Calculated band gaps of crystals of three elements

We calculated the band gaps for 10 crystals of three elements with LDA in GPAW, and the results are listed below. The crystal structures themselves come from an earlier relaxation with PBE, a separate method. The mean atomic mass only depends on which atoms are in the formula, so it is not part of the calculated results.

| crystal | mean atomic mass (u) | band gap (eV) |
|---|---|---|
| GaIn2As3 (Imm2) | 87 | 0.00 |
| HfNbN2 (P4/mmm) | 75 | 0.00 |
| SnPbO3 (cubic perovskite) | 75 | 0.86 |
| NbBiO4 (P-4m2) | 61 | 0.49 |
| Ga8SbP7 (Cm) | 56 | 0.18 |
| Co6MoSi6 (P6/mmm) | 48 | 0.00 |
| Al6As5P (P31m) | 47 | 1.65 |
| YGaN2 (P3m1) | 47 | 1.07 |
| TaAlO4 (I4_1/a) | 45 | 3.45 |
| TiGeO4 (Pnc2) | 31 | 2.28 |

There is a tendency here: a higher mean atomic mass usually goes along with a smaller band gap. The trend is not followed by SnPbO3 and Co6MoSi6. The mean atomic mass of SnPbO3 is higher (75 u, against 48 u for Co6MoSi6), while the band gap of SnPbO3, at 0.86 eV, is larger than the 0.00 eV of Co6MoSi6. Averaged over the 4 crystals that contain oxygen, the band gap is 1.77 eV. Over all the others, it is 0.48 eV.